### Table of calculated surface energy, work function and mean nearest-neighbour distance for films that contain silicon

The surface energy, work function and mean nearest-neighbour distance reported here for 11 films that contain silicon are calculated values. They were obtained with VASP 6.6.1, using PBEsol.

```
crystal          crystal structure    film  surface energy (J/m²)  work function (eV)  mean nearest-neighbour distance (Å)
SiC2(11-20)                  P-3m1   5.8 Å                  1.537                4.77                                 1.57
CoNiSi4(100)                  C2/m   6.2 Å                  1.495                5.06                                 2.27
CoNi2Si6(11-20)              P-3m1   5.6 Å                  1.735                4.99                                 2.30
CoNiPdSi6(100)                Imm2   5.7 Å                  1.538                4.90                                 2.32
NiSi(110)                     Pmmn   4.4 Å                  1.232                5.03                                 2.32
NiRuSi2(110)                P4/mmm   4.1 Å                  1.373                5.04                                 2.40
PtSi(001)                     Pnma  11.8 Å                  1.718                4.77                                 2.40
ZrCuSiP(100)                P4/nmm   5.3 Å                  2.104                4.69                                 2.43
HfTiSi4(110)                  F222   6.3 Å                  2.368                4.06                                 2.49
MoSi2(0001)                 P6_222   6.6 Å                  2.321                4.27                                 2.51
SrSi2(100)                I4_1/amd   8.8 Å                  0.899                3.17                                 2.58
```

The mean nearest-neighbour distance is largest for SrSi2(100) (2.58 Å) and smallest for SiC2(11-20) (1.57 Å). In general, a larger work function is accompanied by a smaller mean nearest-neighbour distance. One deviation from the trend is found when NiRuSi2(110) is compared with SiC2(11-20): with a larger work function (5.04 eV against 4.77 eV), NiRuSi2(110) nevertheless has a mean nearest-neighbour distance that is larger (2.40 Å against 1.57 Å).